# Crystals of space group I4/mmm that contain tungsten: density, mean nearest-neighbour distance and formation energy

This brief covers 16 crystals of space group I4/mmm that contain tungsten. Their density, mean nearest-neighbour distance and formation energy, as listed in the table, were calculated with PET-OMat-S in UPET. The mean atomic mass requires no calculation beyond the formula and is given for reference.

```json
[
  {"crystal": "W2MoSi6", "density (g/cm³)": 8.5, "mean nearest-neighbour distance (Å)": 2.61, "mean atomic mass (u)": 70, "formation energy (eV/atom)": -0.38},
  {"crystal": "TiAl2W", "density (g/cm³)": 7.6, "mean nearest-neighbour distance (Å)": 2.75, "mean atomic mass (u)": 71, "formation energy (eV/atom)": -0.22},
  {"crystal": "Co6W", "density (g/cm³)": 11.0, "mean nearest-neighbour distance (Å)": 2.48, "mean atomic mass (u)": 77, "formation energy (eV/atom)": 0.09},
  {"crystal": "Al2W", "density (g/cm³)": 8.6, "mean nearest-neighbour distance (Å)": 2.70, "mean atomic mass (u)": 79, "formation energy (eV/atom)": 0.01},
  {"crystal": "NbW4C5", "density (g/cm³)": 13.8, "mean nearest-neighbour distance (Å)": 2.17, "mean atomic mass (u)": 89, "formation energy (eV/atom)": 0.09},
  {"crystal": "V2W", "density (g/cm³)": 11.1, "mean nearest-neighbour distance (Å)": 2.64, "mean atomic mass (u)": 95, "formation energy (eV/atom)": -0.05},
  {"crystal": "Hf2WC3", "density (g/cm³)": 13.6, "mean nearest-neighbour distance (Å)": 2.23, "mean atomic mass (u)": 96, "formation energy (eV/atom)": -0.60},
  {"crystal": "Ta2WC3", "density (g/cm³)": 14.7, "mean nearest-neighbour distance (Å)": 2.20, "mean atomic mass (u)": 97, "formation energy (eV/atom)": -0.33},
  {"crystal": "Ni2W", "density (g/cm³)": 13.4, "mean nearest-neighbour distance (Å)": 2.53, "mean atomic mass (u)": 100, "formation energy (eV/atom)": -0.02},
  {"crystal": "Co2W", "density (g/cm³)": 13.4, "mean nearest-neighbour distance (Å)": 2.54, "mean atomic mass (u)": 101, "formation energy (eV/atom)": 0.13},
  {"crystal": "Nb2W", "density (g/cm³)": 11.7, "mean nearest-neighbour distance (Å)": 2.80, "mean atomic mass (u)": 123, "formation energy (eV/atom)": -0.01},
  {"crystal": "VW2", "density (g/cm³)": 15.3, "mean nearest-neighbour distance (Å)": 2.69, "mean atomic mass (u)": 140, "formation energy (eV/atom)": -0.09},
  {"crystal": "W3Mo2", "density (g/cm³)": 15.4, "mean nearest-neighbour distance (Å)": 2.75, "mean atomic mass (u)": 149, "formation energy (eV/atom)": 0.00},
  {"crystal": "W2Mo", "density (g/cm³)": 16.0, "mean nearest-neighbour distance (Å)": 2.75, "mean atomic mass (u)": 155, "formation energy (eV/atom)": -0.01},
  {"crystal": "TaW5Mo2", "density (g/cm³)": 16.5, "mean nearest-neighbour distance (Å)": 2.77, "mean atomic mass (u)": 162, "formation energy (eV/atom)": -0.05},
  {"crystal": "Ta3W2", "density (g/cm³)": 17.5, "mean nearest-neighbour distance (Å)": 2.79, "mean atomic mass (u)": 182, "formation energy (eV/atom)": -0.08}
]
```

The density ranges from 7.6 g/cm³ for TiAl2W to 17.5 g/cm³ for Ta3W2. The table shows a tendency for density and mean atomic mass to increase together: where the density is higher, the mean atomic mass is mostly higher. The tendency does not hold for NbW4C5 compared with Nb2W. Although the density of NbW4C5 is higher, 13.8 g/cm³ as opposed to 11.7 g/cm³, its mean atomic mass of 89 u is lower than the 123 u of Nb2W. In comparison with NbW4C5, the crystal Nb2W has heavier atoms yet a lower density. The reason is the volume per atom: 17.5 Å³ for Nb2W and 10.7 Å³ for NbW4C5.